The density of states near the Fermi level, mean nearest-neighbour distance and surface energy in this table belong to 15 films with (11-20) faces and result from calculations with LDA in Quantum ESPRESSO 7.5.

```
crystal         crystal structure   film  DOS within 0.2 eV of the Fermi level (states/eV per atom)  mean nearest-neighbour distance (Å)  surface energy (J/m²)
TiClF(11-20)             P6_3/mmc  6.1 Å                                                       0.86                                 2.11                   -0.2
BaSi2(11-20)               P6/mmm  6.1 Å                                                       0.48                                 2.71                    0.7
InNi4Sb(11-20)              P-6m2  4.2 Å                                                       1.07                                 2.47                    1.3
Cu2Au(11-20)            CdI2 type  5.4 Å                                                       0.37                                 2.42                    1.6
CoPdO2(11-20)                R-3m  5.6 Å                                                       0.66                                 1.85                    2.0
NiPd(11-20)                  R-3m  3.9 Å                                                       1.90                                 2.44                    2.4
Co2Pd(11-20)            CdI2 type  5.1 Å                                                       1.03                                 2.35                    2.5
TiMoN2(11-20)               P-6m2  8.6 Å                                                       0.67                                 2.03                    2.6
ZrHfN2(11-20)               P-6m2  4.7 Å                                                       0.64                                 2.09                    3.0
Ti3NbN4(11-20)               R-3m  7.4 Å                                                       0.55                                 2.01                    3.1
HfMoCN(11-20)                P3m1  4.4 Å                                                       0.76                                 2.06                    3.2
Nb2N(11-20)                 P-31m  5.2 Å                                                       0.86                                 2.06                    3.3
TiVCN(11-20)                  R3m  5.8 Å                                                       0.57                                 1.94                    3.4
TaNbN2(11-20)               P-6m2  8.8 Å                                                       0.49                                 2.13                    3.5
TiWCN(11-20)                 P3m1  4.3 Å                                                       0.65                                 2.01                    3.6
```

If you sort by density of states near the Fermi level, the surface energies come out with no clear pattern.